For 9 crystals that contain oxygen, the density, band gap and volume per atom were calculated with LDA. The calculations were run in SIESTA 5.4.2, and the results are collected in the table below. Mean atomic masses are taken from the formula of each crystal.

| crystal | density (g/cm³) | band gap (eV) | volume per atom (Å³) | mean atomic mass (u) |
|---|---|---|---|---|
| NiAsO3 (R3m) | 5.629 | 0.00 | 10.715 | 36.32 |
| CdSiO3 (R-3) | 6.191 | 2.70 | 10.111 | 37.70 |
| K2TaSbO6 (P4/mmm) | 6.379 | 0.26 | 12.414 | 47.69 |
| TaNb3N4O4 (Cm) | 6.079 | 1.70 | 13.196 | 48.31 |
| AgNbO3 (P4/mbm) | 7.067 | 0.67 | 11.691 | 49.75 |
| Hf2WMoO10 (Cm) | 7.236 | 0.00 | 13.061 | 56.91 |
| Sr2IrO4 (I4/mmm) | 7.751 | 0.00 | 13.205 | 61.64 |
| HfPbO3 (P4mm) | 10.491 | 2.22 | 13.729 | 86.74 |
| TaPb2BiO6 (Fm-3m) | 9.893 | 0.52 | 15.113 | 90.03 |

Where the density is higher, the mean atomic mass is mostly higher too. The tendency does not hold for CdSiO3 and TaNb3N4O4: CdSiO3 has the higher density, 6.191 g/cm³ against 6.079 g/cm³, but a lower mean atomic mass, 37.70 u against 48.31 u.

Measured band gaps are usually larger than those calculated with LDA. LDA usually gives volumes slightly smaller than measured ones. The calculated densities are therefore slightly too high.